# Distance to the site's neighbours and change in volume per atom of point defects in crystals that contain tungsten

Below are the distance to the site's neighbours and change in volume per atom of 15 point defects in crystals that contain tungsten. All values were calculated with PET-OMAD-S, using UPET 0.3.1.

```json
[
  {"crystal": "RuWO5", "crystal structure": "Amm2", "defect": "20% N", "mean distance to neighbours (Å)": 1.890, "change in volume (%)": -0.1},
  {"crystal": "W4Si5Ge3", "crystal structure": "Cm", "defect": "Zr-doped, cell of 36 atoms", "mean distance to neighbours (Å)": 2.714, "change in volume (%)": 1.4},
  {"crystal": "NbWCN", "crystal structure": "P3m1", "defect": "Sn-doped, cell of 36 atoms", "mean distance to neighbours (Å)": 2.270, "change in volume (%)": 1.5},
  {"crystal": "Al7Pt3WMo", "crystal structure": "P312", "defect": "16.7% Ga", "mean distance to neighbours (Å)": 2.780, "change in volume (%)": 0.4},
  {"crystal": "W3Mo5", "crystal structure": "Pmmm", "defect": "8.33% Nb", "mean distance to neighbours (Å)": 2.735, "change in volume (%)": 0.3},
  {"crystal": "TaWSi3Ge", "crystal structure": "Amm2", "defect": "Zn-doped, cell of 36 atoms", "mean distance to neighbours (Å)": 2.689, "change in volume (%)": 0.4},
  {"crystal": "TiW2MoO8", "crystal structure": "Cm", "defect": "4.17% N", "mean distance to neighbours (Å)": 1.935, "change in volume (%)": 1.2},
  {"crystal": "WN", "crystal structure": "WC type", "defect": "3.7% B", "mean distance to neighbours (Å)": 2.194, "change in volume (%)": 0.3},
  {"crystal": "WMo2", "crystal structure": "CdI2 type", "defect": "16.7% Cr", "mean distance to neighbours (Å)": 2.680, "change in volume (%)": -1.5},
  {"crystal": "TaW3C4", "crystal structure": "Pmm2", "defect": "Se-doped, cell of 32 atoms", "mean distance to neighbours (Å)": 2.375, "change in volume (%)": 3.5},
  {"crystal": "Rh3W", "crystal structure": "P6_3/mmc", "defect": "Mo-doped, cell of 24 atoms", "mean distance to neighbours (Å)": 2.696, "change in volume (%)": -0.1},
  {"crystal": "Ir3W", "crystal structure": "P6_3/mmc", "defect": "25% Ta", "mean distance to neighbours (Å)": 2.740, "change in volume (%)": 0.5},
  {"crystal": "W2B", "crystal structure": "I4/mcm", "defect": "Cr-doped, cell of 24 atoms", "mean distance to neighbours (Å)": 2.711, "change in volume (%)": -1.4},
  {"crystal": "W3MoSi8", "crystal structure": "Cmmm", "defect": "As-doped, cell of 24 atoms", "mean distance to neighbours (Å)": 2.647, "change in volume (%)": 0.8},
  {"crystal": "HfW2", "crystal structure": "cubic Laves", "defect": "Mo-doped, cell of 24 atoms", "mean distance to neighbours (Å)": 3.138, "change in volume (%)": -1.2}
]
```

The change in volume per atom does not follow the distance to the site's neighbours in any evident way in this table.